## Calculated lattice parameter c, density and volume per atom of crystals of the NiAs type

We calculated the lattice parameter c, density and volume per atom of 11 crystals of the NiAs type with LDA, using VASP 6.6.1, and collect the results in the table below. The column for the mean atomic mass contains values derived from the chemical formulae, not from the calculations.

```
crystal  c (Å)  density (g/cm³)  volume per atom (Å³)  mean atomic mass (u)
SiC      4.715            4.037                 8.246                 20.05
TiN      5.030            5.647                 9.098                 30.94
NiS      5.017            6.050                12.454                 45.38
NbP      6.687            6.647                15.473                 61.94
NiSe     5.048            7.952                14.373                 68.83
CoSe     5.054            8.409                13.616                 68.95
BaO      6.477            6.612                19.253                 76.66
CoSb     5.089            9.448                15.878                 90.35
NiTe     5.141            8.940                17.300                 93.15
HfSi     6.588            8.973                19.114                103.29
MnBi     5.493           10.763                20.359                131.96
```

With a volume per atom of 20.359 Å³, MnBi stands at the upper end of the range, while SiC, at 8.246 Å³, marks the lower end. The mean atomic mass and the volume per atom are positively correlated: where the mean atomic mass is higher, the volume per atom is usually larger too. This trend is not without exceptions. CoSe has a higher mean atomic mass than NbP (68.95 u against 61.94 u), yet its volume per atom is smaller (13.616 Å³ against 15.473 Å³). A similar inversion also appears for NiTe relative to BaO: its mean atomic mass is higher (93.15 u against 76.66 u), while its volume per atom of 17.300 Å³ is smaller than the value of 19.253 Å³ obtained for BaO. Each step down the group in the series NiS 12.454 Å³, NiSe 14.373 Å³, NiTe 17.300 Å³ is accompanied by an increase in the volume per atom. The calculated densities are expected to be slightly too high, since LDA usually gives volumes slightly smaller than measured.